The Young's modulus and longitudinal speed of sound of crystals that contain oxygen

The table below lists the Young's modulus and longitudinal speed of sound of 15 crystals that contain oxygen. All values were calculated with SevenNet-l3i5 using SevenNet.

```
crystal,Young's modulus (GPa),longitudinal speed of sound (km/s)
CsLiWO4 (F-43m),29.90,3.4
Cs2TaNbO6 (Pmm2),79.75,4.4
Li4SnS3O (Cmc2_1),46.68,4.8
Sr3Cu2PbO6 (P-1),114.77,4.9
Zn3CdO4 (Pm-3m),145.83,5.8
Sr2HfRuO6 (C2/m),147.51,5.9
TaIrO4 (Cmmm),216.91,6.0
MgIn2GeO6 (R3),185.15,6.3
Y3TiO6 (R3),118.50,6.3
CaSc2HfO6 (R3),176.83,6.8
ScTaO4 (Cmmm),228.79,6.9
SrEuTi2O6 (Fm-3m),244.95,7.2
MgAl4SnO8 (C2/m),187.78,7.9
Ca2NbAlO6 (Fm-3m),234.09,8.4
Co2O3 (R-3c),157.23,9.2
```

A tendency is seen for the longitudinal speed of sound to increase with the Young's modulus: crystals with a higher Young's modulus mostly show a higher longitudinal speed of sound. An exception is provided by TaIrO4 and Co2O3. The Young's modulus is higher for TaIrO4, at 216.91 GPa compared with 157.23 GPa, yet the longitudinal speed of sound of TaIrO4 is lower, at 6.0 km/s compared with 9.2 km/s.